The ionisation energy, band gap and electron affinity in this table came from HSE06+D3(BJ)-ATM calculations run in the unnamed code, one for each of the 8 films with (11-20) faces. We did not relax the structures in these runs. That had been done beforehand with PBE.

| crystal | crystal structure | film | ionisation energy (eV) | band gap (eV) | electron affinity (eV) |
|---|---|---|---|---|---|
| Al3In2Sb5(11-20) | R3m | 9.0 Å | 5.13 | 1.35 | 3.781 |
| GaInSb2(11-20) | R3m | 11.4 Å | 4.86 | 0.98 | 3.873 |
| CdHgTeS(11-20) | R3m | 6.7 Å | 5.93 | 1.72 | 4.208 |
| Mg3ZnO4(11-20) | R-3m | 6.0 Å | 5.70 | 2.90 | 2.800 |
| LaY4N5(11-20) | R-3m | 7.0 Å | 3.11 | 1.64 | 1.469 |
| Zn2SeS(11-20) | P3m1 | 5.9 Å | 6.64 | 3.40 | 3.240 |
| GaIn3As4(11-20) | R3m | 4.3 Å | 5.56 | 2.12 | 3.446 |
| InGaZnO4(11-20) | R3m | 5.0 Å | 6.77 | 2.56 | 4.214 |

For band gap, the range ran from 0.98 eV for GaInSb2(11-20) up to 3.40 eV for Zn2SeS(11-20). On the whole, band gap and ionisation energy moved together here. Where the band gap was larger, the ionisation energy was mostly higher. Mg3ZnO4(11-20) and CdHgTeS(11-20) were among the cases that broke the trend. With 2.90 eV, Mg3ZnO4(11-20) had a band gap that was larger than the 1.72 eV of CdHgTeS(11-20), and still its ionisation energy of 5.70 eV was lower than the 5.93 eV of CdHgTeS(11-20). The 3 crystals that contain zinc had a mean band gap of 2.95 eV, compared with 1.56 eV for the others.